Table of minimum direct gaps for crystals of space group Cm

The table below lists minimum direct gaps for 12 crystals of space group Cm. These are calculated values, obtained with PBE0 using the unnamed code. Before these calculations, the structures had been relaxed with a different method, PBEsol. The average atomic mass is just a consequence of the composition, so it is not an output of the calculations.

```
crystal       minimum direct gap (eV)  mean atomic mass (u)
Sn3Pb3SeS5                      0.664                101.42
ZnHgPb2S4                       2.264                101.08
ZnCd2HgS4                       2.053                 77.38
In7AsP6                         1.887                 76.04
Zr3Ti2Pb5O15                    4.527                 65.82
Ga7AsP6                         3.211                 53.49
ScInN2                          3.221                 46.95
HfTi3O8                         4.918                 37.51
Sc2GaInSiO8                     5.651                 33.12
MgZnO2                          4.377                 30.42
Sc2AlGaSiO8                     6.425                 26.36
Sc2Al3BN6                       3.980                 22.14
```

Looking at the minimum direct gap, the range runs from 0.664 eV for Sn3Pb3SeS5 up to 6.425 eV for Sc2AlGaSiO8. In most cases, a crystal whose minimum direct gap is larger has a mean atomic mass that is lower. The trend does not hold everywhere. HfTi3O8 has a larger minimum direct gap than Sc2Al3BN6 (4.918 eV vs. 3.980 eV), and still its mean atomic mass (37.51 u) is higher than that of Sc2Al3BN6 (22.14 u). Likewise, ZnHgPb2S4 has a larger minimum direct gap than In7AsP6 (2.264 eV and 1.887 eV), while the mean atomic mass of ZnHgPb2S4, 101.08 u, is higher than the 76.04 u found for In7AsP6. If you take only the 5 crystals that contain oxygen, their mean minimum direct gap is 5.180 eV. For the others it is 2.469 eV.